# Calculated ionisation energy, minimum direct gap and electron affinity of films with (001) faces that contain fluorine

The following values of ionisation energy, minimum direct gap and electron affinity were computed for 6 films with (001) faces that contain fluorine. All calculations were performed with r2SCAN in VASP. The calculations were performed on structures previously relaxed with PBEsol.

| crystal | crystal structure | film | ionisation energy (eV) | minimum direct gap (eV) | electron affinity (eV) |
|---|---|---|---|---|---|
| KF(001) | rock salt | 10.6 Å | 6.37 | 6.06 | 0.3 |
| MgF2(001) | rutile | 7.6 Å | 8.21 | 6.88 | 1.4 |
| SnF2(001) | P4_12_12 | 8.2 Å | 6.06 | 4.61 | 2.1 |
| KSbF6(001) | Fm-3m | 13.6 Å | 10.11 | 6.13 | 4.0 |
| AgF(001) | rock salt | 7.3 Å | 5.50 | 1.63 | 5.1 |
| SiGe2F(001) | – | 10 Å, H-capped, F at the surface | 7.24 | 0.95 | 6.3 |

A tendency can be seen in the table: where the minimum direct gap is larger, the electron affinity is usually smaller. The trend does not hold for MgF2(001) and KF(001): although MgF2(001) has the larger minimum direct gap of the two (6.88 eV against 6.06 eV), its electron affinity of 1.4 eV is larger than the 0.3 eV of KF(001). The electron affinity ranges from 0.3 eV for KF(001) to 6.3 eV for SiGe2F(001).